# Crystals that contain oxygen: effective electron mass and band gap

For 18 crystals that contain oxygen I give here the effective electron mass and band gap. The values come from my own calculations with PBEsol, run in CP2K. The structures used here had been relaxed beforehand with PBE, not with the method of the calculations themselves. Unlike the other columns, the mean atomic mass comes from the formula and not from any calculation.

| crystal | structure | mean atomic mass (u) | electron mass (mₑ) | band gap (eV) |
|---|---|---|---|---|
| YTaNbAlO8 | P2 | 43 | 3.72 | 3.4 |
| LuNbO4 | P2_1 | 55 | 2.12 | 2.7 |
| TiSiO4 | Pmn2_1 | 23 | 1.12 | 1.6 |
| WSnO5 | I4mm | 55 | 1.00 | 1.9 |
| HfSiO4 | C2 | 45 | 0.98 | 4.9 |
| TiSi2SnO8 | Pm | 29 | 0.94 | 1.4 |
| TlAu7O4 | C2/m | 137 | 0.86 | 0.5 |
| ScNbO4 | Cmmm | 34 | 0.83 | 2.0 |
| Ba3HfTi2O9 | Amm2 | 55 | 0.80 | 2.2 |
| SrLi8CdB4O12 | P2/m | 19 | 0.72 | 3.4 |
| Sr2ZrHfO6 | P4/mbm | 54 | 0.66 | 3.8 |
| Ta3SbO10 | Pm | 59 | 0.63 | 0.8 |
| SrCaLi8B4O12 | P2/m | 16 | 0.60 | 4.5 |
| SrCaZr2O6 | P4/mmm | 41 | 0.48 | 3.3 |
| LuY3O6 | R3 | 54 | 0.44 | 4.3 |
| ZrSi2GeO8 | I-4 | 29 | 0.40 | 2.1 |
| Zr2Sn3O10 | Cmmm | 47 | 0.36 | 2.0 |
| Sc2GaInO6 | P-3m1 | 37 | 0.27 | 1.9 |

Of the crystals listed, HfSiO4 has the largest band gap, 4.9 eV, and TlAu7O4 the smallest, 0.5 eV. Sorting the crystals by mean atomic mass brings no clear order into their band gap.